## Calculated ionisation energy, band gap and electron affinity of films that contain sulfur

For each of 9 films that contain sulfur, the table gives the ionisation energy, band gap and electron affinity as calculated with PBEsol in PySCF 2.15.1. The geometries were taken from an earlier relaxation with r2SCAN.

| crystal | crystal structure | film | ionisation energy (eV) | band gap (eV) | electron affinity (eV) |
|---|---|---|---|---|---|
| Zr2HfS6(10-10) | P-3m1 | 8.1 Å | 6.6 | 1.245 | 5.322 |
| PtS(101) | P4_2/mmc | 15.1 Å | 5.3 | 0.267 | 5.043 |
| Cd2SeS(10-10) | P6_3mc | 11.0 Å | 5.6 | 0.892 | 4.717 |
| Cd3Se2S(010) | Cmc2_1 | 7.4 Å | 5.8 | 1.446 | 4.317 |
| PbSnS2(010) | Amm2 | 6.1 Å | 4.8 | 0.776 | 4.013 |
| SnPb4Se3S2(11-20) | R-3m | 8.5 Å | 4.4 | 0.882 | 3.531 |
| ZnPbS2(11-20) | R3m | 3.9 Å | 5.3 | 1.954 | 3.335 |
| KInS2(11-20) | R-3m | 3.9 Å | 5.2 | 2.612 | 2.612 |
| Li2S(110) | antifluorite | 10.1 Å | 5.6 | 3.535 | 2.077 |

There is a general tendency for a larger band gap to be accompanied by a smaller electron affinity. The tendency does not hold for Zr2HfS6(10-10) and PbSnS2(010). Here the crystal with the larger band gap, Zr2HfS6(10-10) (1.245 eV against 0.776 eV), has the larger electron affinity (5.322 eV against 4.013 eV). Of the crystals listed, Zr2HfS6(10-10) has the largest electron affinity (5.322 eV) and Li2S(110) the smallest electron affinity (2.077 eV).